## Calculated minimum direct gap and mean nearest-neighbour distance of films that contain bismuth

The table lists 13 films that contain bismuth with their minimum direct gap and mean nearest-neighbour distance. All values were calculated with PBEsol in the unnamed plane-wave code.

```
crystal,crystal structure,film,minimum direct gap (eV),mean nearest-neighbour distance (Å)
Sc2Tl5Bi3Te10(11-20),–,"11 Å, Sc at the surface",0.77,3.0029
AlGa4Bi5(100),Imm2,9.0 Å,0.28,2.7337
Ca4Bi2O(100),I4/mmm,9.4 Å,0.24,2.6692
InBiS2(010),P2_1/m,11.1 Å,0.46,2.5753
Al3BiAs2(100),I-4m2,8.3 Å,0.81,2.4933
SrBiClO2(100),Cmcm,11.4 Å,1.56,2.3587
CdBiBrO2(010),P2_1/m,4.2 Å,3.04,2.2046
LaBiO4(001),–,"10 Å, O at the surface",0.68,2.1352
InBiO3(11-20),R3c,11.7 Å,2.25,2.1320
NbBiO4(110),Cmc2_1,3.8 Å,3.08,1.9521
GaBiTeO6(11-20),P312,7.8 Å,1.97,1.9345
AlBiO3(11-20),R-3,5.0 Å,2.79,1.9006
BiVO4(101),I4_1/a,14.0 Å,2.30,1.8044
```

The largest minimum direct gap in the table belongs to NbBiO4(110), at 3.08 eV. The smallest belongs to Ca4Bi2O(100), at 0.24 eV. The mean nearest-neighbour distance mostly falls as the minimum direct gap rises. Crystals with a larger minimum direct gap usually show a smaller mean nearest-neighbour distance. CdBiBrO2(010) and GaBiTeO6(11-20) go against this tendency. CdBiBrO2(010) has the larger minimum direct gap of the two (3.04 eV against 1.97 eV). Yet its mean nearest-neighbour distance is larger (2.2046 Å against 1.9345 Å). The mean minimum direct gap is 1.99 eV for the 9 crystals that contain oxygen. It is 0.58 eV for the remaining crystals.